Below are the work function and mean nearest-neighbour distance for 14 films that contain vanadium. All values are my own calculations, done with PBEsol in GPAW 26.7.0.

| crystal | crystal structure | film | work function (eV) | mean nearest-neighbour distance (Å) |
|---|---|---|---|---|
| KVSe2(001) | C2/c | 10.4 Å | 3.88 | 2.543 |
| V2ZnAl(110) | P4/mmm | 3.7 Å | 3.98 | 2.512 |
| Ta4V2C3(10-10) | – | 8 Å, V at the surface | 3.42 | 2.098 |
| TaVSi4(0001) | – | 8 Å, Ta at the surface | 3.93 | 2.505 |
| V2C(10-10) | CdI2 type | 12.4 Å | 3.29 | 1.992 |
| VPtSi(10-10) | P6_3/mmc | 7.3 Å | 5.03 | 2.363 |
| VAu4(110) | I4/m | 4.5 Å | 5.02 | 2.717 |
| VGe2B(11-20) | P3m1 | 3.6 Å | 4.97 | 2.185 |
| VSiC2(11-20) | P3m1 | 6.2 Å | 4.42 | 1.847 |
| V3AsP2(10-10) | – | 8 Å, As at the surface | 4.81 | 2.343 |
| V2Ga4In(100) | – | 9 Å, In at the surface | 4.11 | 2.610 |
| VWSi4(010) | Cmmm | 15.6 Å | 4.36 | 2.533 |
| Ta2VC3(110) | – | 9 Å, V at the surface | 4.46 | 2.106 |
| YVAl6(100) | I4mm | 6.0 Å | 4.11 | 2.731 |

The work function ranges from 3.29 eV for V2C(10-10) to 5.03 eV for VPtSi(10-10). The mean nearest-neighbour distance and the work function do not appear to be related in any clear way here. Similar mean nearest-neighbour distance does not mean similar work function here: Ta4V2C3(10-10) (2.098 Å, 3.42 eV) and Ta2VC3(110) (2.106 Å, 4.46 eV). Averaged over the 4 crystals that contain carbon, the work function is 3.90 eV. For the rest it is 4.42 eV.